Crystals that contain cadmium: calculated elastic constant C12, Young's modulus and formation energy

We calculate the elastic constant C12, Young's modulus and formation energy of 10 crystals that contain cadmium with LDA in CP2K 2026.2, and the table below gives the results.

| crystal | structure | C12 (GPa) | Young's modulus (GPa) | formation energy (eV/atom) |
|---|---|---|---|---|
| Zn2CdHgTe4 | P3m1 | 37.78 | 50.3 | −0.3144 |
| Cd2Sn2TeSe3 | P4/mmm | 27.95 | 78.9 | −0.3568 |
| CdPbSeS | R3m | 52.25 | 59.3 | −0.4731 |
| LaCdHg2 | Heusler | 65.34 | 57.1 | −0.5557 |
| HgCdTe2 | P3m1 | 38.47 | 38.7 | −0.2509 |
| Cd2Hg2SeS3 | P3m1 | 53.93 | 45.1 | −0.4405 |
| CdGeAs2 | I-42d | 50.79 | 81.2 | −0.0605 |
| Cs2CdS2O6 | R-3m | 52.16 | 60.3 | −1.7600 |
| GaCd2AgS4 | I-42m | 63.69 | 55.8 | −0.6392 |
| CdSnP2 | I-42d | 53.31 | 86.0 | −0.0700 |

Of all entries, CdSnP2 shows the highest Young's modulus (86.0 GPa) and HgCdTe2 the lowest Young's modulus (38.7 GPa). In this table, formation energy and Young's modulus show no clear relation. For the remaining crystals the mean Young's modulus is 70.2 GPa, while for the 4 that contain mercury it is 47.8 GPa.